Crystals of two elements: minimum direct gap, transverse speed of sound and estimated Vickers hardness

Below are minimum direct gap, transverse speed of sound and estimated Vickers hardness for 8 crystals of two elements, as obtained from calculations with optB88-vdW in CP2K 2026.2.

| crystal | structure | minimum direct gap (eV) | transverse speed of sound (km/s) | estimated Vickers hardness (GPa) |
|---|---|---|---|---|
| AlP | zinc blende | 3.329 | 4.67 | 7.62 |
| BP | wurtzite | 2.907 | 7.47 | 24.74 |
| GaN | wurtzite | 1.573 | 4.17 | 15.31 |
| GaN | zinc blende | 1.406 | 4.15 | 15.16 |
| AlSb | zinc blende | 1.373 | 2.73 | 4.57 |
| SiGe | Cm | 1.116 | 3.83 | 8.36 |
| Si11Ge | Pmm2 | 0.879 | 4.99 | 9.61 |
| SiSn | R-3m | 0.388 | 2.39 | 3.74 |

Of all entries, BP shows the highest estimated Vickers hardness (24.74 GPa) and SiSn the lowest (3.74 GPa). Transverse speed of sound and estimated Vickers hardness tend to move together here. Crystals with a higher transverse speed of sound mostly show a higher estimated Vickers hardness. Compared with GaN (zinc blende), AlP has a higher transverse speed of sound (4.67 km/s against 4.15 km/s) but a lower estimated Vickers hardness (7.62 GPa against 15.16 GPa), contrary to the tendency.